Worked example: change in volume per atom and density of states near the Fermi level of chlorine-doped crystals

The table lists the change in volume per atom and density of states near the Fermi level of 7 chlorine-doped crystals. All values were calculated with rVV10 in the unnamed code.

| crystal | crystal structure | defect | change in volume (%) | DOS within 0.4 eV of the Fermi level (states/eV per atom) |
|---|---|---|---|---|
| TaS2 | P6_3/mmc | Cl-doped, cell of 24 atoms | 0.4 | 0.55 |
| ReWTeS3 | P2_1/m | Cl-doped, cell of 24 atoms | −0.1 | 0.41 |
| Hf2TeSeS2 | P3m1 | Cl-doped, cell of 24 atoms | −1.7 | 0.30 |
| Pt5Te2Se8 | C2/m | Cl-doped, cell of 30 atoms | 0.2 | 0.37 |
| NbWSe4 | P-6m2 | Cl-doped, cell of 24 atoms | −0.6 | 0.31 |
| TaSe2 | P6_3/mmc | Cl-doped, cell of 36 atoms | 0.2 | 0.60 |
| PdS2 | Pbca | Cl-doped, cell of 24 atoms | −0.4 | 0.26 |

Cl-doped TaS2 has the largest change in volume per atom in the table, 0.4 %. The smallest change in volume per atom belongs to Cl-doped Hf2TeSeS2, with −1.7 %. As a rule, the density of states near the Fermi level is higher in the crystals whose change in volume per atom is larger. The rule is not strict. The trend fails for Cl-doped TaS2 and Cl-doped TaSe2. Their change in volume per atom values are 0.4 % and 0.2 %. Their density of states near the Fermi level values are 0.55 states/eV per atom and 0.60 states/eV per atom. The density of states near the Fermi level of Cl-doped TaS2 is lower, although its change in volume per atom is larger.